## Computed Drude plasma energy, density and lattice parameter a for crystals of space group Fm-3m

The values in this table come from r2SCAN calculations in the unnamed code and cover the Drude plasma energy, density and lattice parameter a of 6 crystals of space group Fm-3m.

```
crystal  Drude plasma energy (eV)  density (g/cm³)  a (Å)
VW3                         6.883            16.43   6.24
TiW3                        7.463            15.77   6.32
W3Mo                        7.274            16.97   6.33
Ta3Ru                       5.779            16.09   6.43
Ta3Mo                       8.367            15.33   6.52
Ta3Nb                       8.848            14.63   6.61
```

The Drude plasma energy ranges from 5.779 eV for Ta3Ru to 8.848 eV for Ta3Nb. Crystals with a higher density mostly have a lower Drude plasma energy. Counter to this tendency, the Drude plasma energy of W3Mo (7.274 eV) is higher than that of Ta3Ru (5.779 eV), even though the density of W3Mo is higher (16.97 g/cm³ vs 16.09 g/cm³).